**Crystals of space group I-4 that contain sulfur and their calculated formation energy, lattice parameter a and minimum direct gap**

We calculated the formation energy, lattice parameter a and minimum direct gap of 13 crystals of space group I-4 that contain sulfur using HSE06 as implemented in the unnamed code, and the results are collected in the following table. The mean atomic mass requires no calculation, as it is fixed by the chemical formula.

| crystal | formation energy (eV/atom) | a (Å) | minimum direct gap (eV) | mean atomic mass (u) |
|---|---|---|---|---|
| K2GaInS4 | -1.0884 | 7.03 | 3.32 | 48.9 |
| Na2GaInS4 | -1.0431 | 6.34 | 3.40 | 44.8 |
| GeSnS4 | -0.3857 | 5.89 | 3.33 | 53.3 |
| GaInAg2S4 | -0.6045 | 5.84 | 1.85 | 66.1 |
| BeAg2SnS4 | -0.5449 | 5.74 | 2.14 | 59.0 |
| GaInAu2S4 | -0.4164 | 5.73 | 0.68 | 88.3 |
| InAg2BS4 | -0.4437 | 5.67 | 2.41 | 58.7 |
| Li2GaInS4 | -1.1196 | 5.64 | 3.69 | 40.8 |
| GaAg2BS4 | -0.4865 | 5.62 | 2.93 | 53.1 |
| InAu2BS4 | -0.2613 | 5.53 | 1.31 | 81.0 |
| NaCdAgSiS4 | -0.7829 | 5.53 | 2.93 | 49.9 |
| LiAgB2S4 | -0.6066 | 5.41 | 3.46 | 33.1 |
| AlCu2BS4 | -0.7169 | 5.17 | 3.02 | 36.6 |

The highest formation energy in the table is found for InAu2BS4, at -0.2613 eV/atom, and the lowest for Li2GaInS4, at -1.1196 eV/atom. Across the table, the formation energy generally follows the mean atomic mass: where the mean atomic mass is higher, the formation energy is usually higher too. Not all pairs follow the trend. For K2GaInS4, the mean atomic mass is higher than for LiAgB2S4 (48.9 u against 33.1 u), while the formation energy of K2GaInS4 (-1.0884 eV/atom) is lower than that of LiAgB2S4 (-0.6066 eV/atom). An additional exception appears for GaInAg2S4 and GeSnS4, where the higher mean atomic mass belongs to GaInAg2S4 (66.1 u, as opposed to 53.3 u) even though the formation energy of GaInAg2S4 is lower (-0.6045 eV/atom compared with -0.3857 eV/atom). Averaged over the 6 crystals that contain gallium, the formation energy is -0.7931 eV/atom, compared with -0.5346 eV/atom for the others. The series Li2GaInS4 -1.1196 eV/atom, Na2GaInS4 -1.0431 eV/atom, K2GaInS4 -1.0884 eV/atom shows a formation energy that rises at some steps down the group and falls at others.